For a first look at crystals of three elements, the table shows the mean nearest-neighbour distance and density of 9 of them, as calculated with SevenNet-l3i5 in SevenNet.

| crystal | structure | mean nearest-neighbour distance (Å) | density (g/cm³) |
|---|---|---|---|
| ZrTaMo | Cmmm | 2.75 | 10.849 |
| HfNiSi | half-Heusler | 2.52 | 8.981 |
| Pb4SeS3 | P2/c | 3.00 | 7.483 |
| MnAlCo2 | Heusler | 2.47 | 7.171 |
| Ga3InO6 | R32 | 2.00 | 6.407 |
| BaZrO3 | P6_3/mmc | 2.26 | 5.746 |
| MgZn2O3 | P-3m1 | 2.15 | 5.618 |
| GaAl3N4 | Cc | 1.91 | 3.939 |
| Li2ClF | P4/mmm | 2.30 | 2.176 |

Of all the crystals in the table, ZrTaMo has the highest density, 10.849 g/cm³, and Li2ClF has the lowest, 2.176 g/cm³. Crystals with a higher density mostly have a larger mean nearest-neighbour distance as well. Here is one case that does not fit: the density is 6.407 g/cm³ for Ga3InO6 and 2.176 g/cm³ for Li2ClF, while the mean nearest-neighbour distance is 2.00 Å for Ga3InO6 and 2.30 Å for Li2ClF, so Ga3InO6 has the smaller mean nearest-neighbour distance of the two.